Calculated elastic constant C44 and elastic constant C12 for crystals that contain cadmium

Calculated elastic constant C44 and elastic constant C12 of 11 crystals that contain cadmium (PET-OMat-S, UPET 0.3.1).

\begin{tabular}{lrr}
\hline
crystal & C44 (GPa) & C12 (GPa) \\
\hline
MgCd2Te3 (P3m1) & 10.8 & 27 \\
ZnCd7Te8 (P3m1) & 11.7 & 28 \\
BaCd2P2 (P-3m1) & 27.7 & 28 \\
Zn3Cd5Se7S (R3m) & 16.4 & 34 \\
CdSnTe3 (R3m) & 9.7 & 34 \\
CdCuAgSiTe4 (I-4) & 23.6 & 36 \\
Cd3SnTe2S2 (P4/mmm) & 17.4 & 39 \\
RbCd6Au4 (P-6m2) & 14.3 & 45 \\
Mn2CdSb (P-6m2) & 36.0 & 46 \\
MgCdWGeO6 (R3) & 44.7 & 91 \\
Ti3CdN (Pm-3m) & 66.2 & 99 \\
\hline
\end{tabular}

Where the elastic constant C44 is higher, the elastic constant C12 is mostly higher as well. The trend does not hold for BaCd2P2 and RbCd6Au4. BaCd2P2 has the higher elastic constant C44, 27.7 GPa against 14.3 GPa, but its elastic constant C12 is lower, 28 GPa against 45 GPa. The tendency fails for ZnCd7Te8 and CdSnTe3 too: although the elastic constant C44 of ZnCd7Te8 (11.7 GPa) is higher than that of CdSnTe3 (9.7 GPa), its elastic constant C12 (28 GPa) is lower than that of CdSnTe3 (34 GPa). Averaged over the 5 crystals that contain tellurium, the elastic constant C44 is 14.6 GPa. Over the others it is 34.2 GPa. Some of these crystals exist only on paper, and calculations of this kind do not show which can be made.